In this example we look at 12 point defects in crystals that contain lithium. For each of them the table gives the maximum shift of a host atom, outward shift of the neighbours and density of states near the Fermi level, all calculated with PBE using GPAW 26.7.0.

```
crystal	crystal structure	defect	max. shift of a host atom (Å)	mean outward shift of neighbours (Å)	DOS within 0.4 eV of the Fermi level (states/eV per atom)
LiGeB4	Pmmm	B vacancy (site 1 of 2), cell of 23 atoms	0.5	0.276	0.202
LiBe2	cubic Laves	Li-on-Be antisite, cell of 48 atoms	0.1	0.100	0.266
LiYGa4	P-6m2	Y-on-Ga antisite (7-fold site), cell of 36 atoms	1.3	0.283	0.275
BaLi2Si	Pmmn	Ba vacancy, cell of 31 atoms	0.2	-0.035	0.316
Li2Mg3As2S	P4/mmm	Mg vacancy (6-fold site), cell of 31 atoms	0.2	0.169	0.317
Li2InPd	F-43m	In-on-Li antisite (next to 4 In and 4 Li), cell of 32 atoms	0.1	0.087	0.353
LiAl2Ir	Heusler	Ir vacancy, cell of 31 atoms	0.1	0.080	0.354
LiPb	CsCl type	Li vacancy, cell of 31 atoms	0.1	-0.086	0.380
Li2Zn	R3m	Li vacancy (site 1 of 2), cell of 26 atoms	0.1	-0.035	0.389
Li3In	I4/mmm	Li vacancy (site 1 of 2), cell of 31 atoms	0.1	-0.045	0.404
Li	bcc	Li vacancy, cell of 31 atoms	0.2	-0.168	0.483
SrLi4	P6_3/mmc	Li vacancy (next to 12 Li), cell of 29 atoms	0.3	-0.080	0.641
```

Of all the crystals listed, the Li vacancy in SrLi4 has the highest density of states near the Fermi level (0.641 states/eV per atom) and the B vacancy in LiGeB4 the lowest (0.202 states/eV per atom). The density of states near the Fermi level and the outward shift of the neighbours generally move in opposite directions here: where the density of states near the Fermi level is higher, the outward shift of the neighbours is usually smaller. We should not expect the rule to hold for every pair. For the In-on-Li antisite in Li2InPd and the Ba vacancy in BaLi2Si, the density of states near the Fermi level values are 0.353 states/eV per atom and 0.316 states/eV per atom, so the In-on-Li antisite in Li2InPd has the higher one, but the outward shift of the neighbours values are 0.087 Å and −0.035 Å, and the outward shift of the neighbours of the In-on-Li antisite in Li2InPd is larger. Two crystals can be alike in one property and quite different in another. The Ba vacancy in BaLi2Si and the Mg vacancy in Li2Mg3As2S have nearly the same density of states near the Fermi level, 0.316 states/eV per atom and 0.317 states/eV per atom, but their outward shift of the neighbours differs clearly, at −0.035 Å and 0.169 Å.